**Overview of crystals of three elements with calculated mean nearest-neighbour distance, density, density of states near the Fermi level and band gap**

This table gives calculated values, not measured ones: the mean nearest-neighbour distance, density, density of states near the Fermi level and band gap of 11 crystals of three elements, obtained with LAK in VASP.

\begin{tabular}{lrrrrr}
\hline
crystal & structure & mean nearest-neighbour distance (Å) & density (g/cm³) & DOS within 0.2 eV of the Fermi level (states/eV per atom) & band gap (eV) \\
\hline
TaNb2N3 & I4/mmm & 2.17 & 10.20 & 0.42 & 0.00 \\
GeSn2C & P-4m2 & 2.43 & 5.86 & 0.04 & 0.00 \\
W2SiGe & Cmmm & 2.56 & 12.87 & 0.59 & 0.00 \\
PdPtSi2 & Pmc2\_1 & 2.44 & 9.66 & 0.25 & 0.00 \\
TiNbSi4 & Amm2 & 2.51 & 4.76 & 0.39 & 0.00 \\
Al3PN2 & P3m1 & 1.97 & 2.88 & 0.02 & 0.00 \\
TaVSi2 & Pmmm & 2.55 & 8.23 & 0.52 & 0.00 \\
Ti2RuMo & Heusler & 2.73 & 7.76 & 1.01 & 0.00 \\
NaPt3B & P6/mmm & 2.29 & 13.43 & 0.28 & 0.00 \\
TiPt3Si4 & Pm & 2.45 & 9.92 & 0.48 & 0.00 \\
Zr5C2N3 & R-3m & 2.32 & 6.78 & 0.24 & 0.00 \\
\hline
\end{tabular}

Al3PN2 marks the lower end of the mean nearest-neighbour distance values with 1.97 Å, and Ti2RuMo the upper end with 2.73 Å. In general, the density of states near the Fermi level rises with the mean nearest-neighbour distance, although not in every case. The tendency does not hold between GeSn2C and TaNb2N3: the mean nearest-neighbour distance is 2.43 Å for GeSn2C and 2.17 Å for TaNb2N3, but the density of states near the Fermi level is 0.04 states/eV per atom for GeSn2C and 0.42 states/eV per atom for TaNb2N3, so GeSn2C has the lower density of states near the Fermi level. A close match in mean nearest-neighbour distance (2.43 Å for GeSn2C, 2.45 Å for TiPt3Si4) comes with a clear difference in density of states near the Fermi level (0.04 states/eV per atom for GeSn2C, 0.48 states/eV per atom for TiPt3Si4).